Results for crystals of space group P4/mmm: elastic constant C12 and volume per atom

The table below lists the elastic constant C12 and volume per atom of 10 crystals of space group P4/mmm, which I calculated with MACE-MPA-0 in MACE 0.3.16. The mean atomic mass did not need a calculation and simply followed from the chemical formula.

| crystal | C12 (GPa) | mean atomic mass (u) | volume per atom (Å³) |
|---|---|---|---|
| SrMgS2 | 32 | 44.01 | 23.5 |
| Eu2TeS | 35 | 115.90 | 30.5 |
| BaSrCuTeO2 | 58 | 74.68 | 21.1 |
| BaHfSO2 | 108 | 75.98 | 18.3 |
| In3Ni9C | 112 | 68.05 | 12.5 |
| ZrTaGe2 | 154 | 104.36 | 18.9 |
| Ca2ZrTaO6 | 166 | 44.83 | 13.7 |
| ZrHf5N6 | 227 | 88.98 | 11.7 |
| TaNbSiC | 241 | 78.49 | 13.9 |
| NbWSiC | 260 | 79.21 | 13.4 |

The volume per atom and the elastic constant C12 tended to move in opposite directions: where the volume per atom was larger, the elastic constant C12 was mostly lower. One exception was TaNbSiC: its volume per atom was larger than that of In3Ni9C (13.9 Å³ against 12.5 Å³), yet its elastic constant C12 was higher (241 GPa against 112 GPa).